**Calculated minimum direct gap and effective hole mass for a set of crystals that contain scandium**

For 12 crystals that contain scandium, the minimum direct gap and effective hole mass given below were computed with ABINIT at the PBE level. All calculations were performed on structures previously relaxed at the PBEsol level.

| crystal | minimum direct gap (eV) | hole mass (mₑ) |
|---|---|---|
| ScInN2 (R-3m) | 2.551 | 0.420 |
| YSc2GaN4 (C2/m) | 1.189 | 0.438 |
| Sc4InN5 (I4/m) | 1.524 | 0.448 |
| ScAlN2 (R-3m) | 2.580 | 0.483 |
| ScInN2 (P2/m) | 1.432 | 0.507 |
| YScGaN3 (P3m1) | 1.799 | 0.639 |
| ScGaN2 (R-3m) | 2.896 | 0.662 |
| Sc2AlGaO6 (P-6m2) | 3.467 | 1.163 |
| ScTaO4 (P-4m2) | 3.058 | 1.245 |
| ScNbO4 (P-4m2) | 2.229 | 1.291 |
| Cs2LiScCl6 (R-3m) | 3.924 | 1.688 |
| ScGaO3 (R3c) | 4.016 | 2.026 |

The effective hole mass generally follows the minimum direct gap, being larger in crystals whose minimum direct gap is larger. One departure from the trend concerns ScInN2 (R-3m) and ScInN2 (P2/m): the minimum direct gap of ScInN2 (R-3m) is larger (2.551 eV versus 1.432 eV), yet its effective hole mass (0.420 mₑ) is smaller than that of ScInN2 (P2/m) (0.507 mₑ).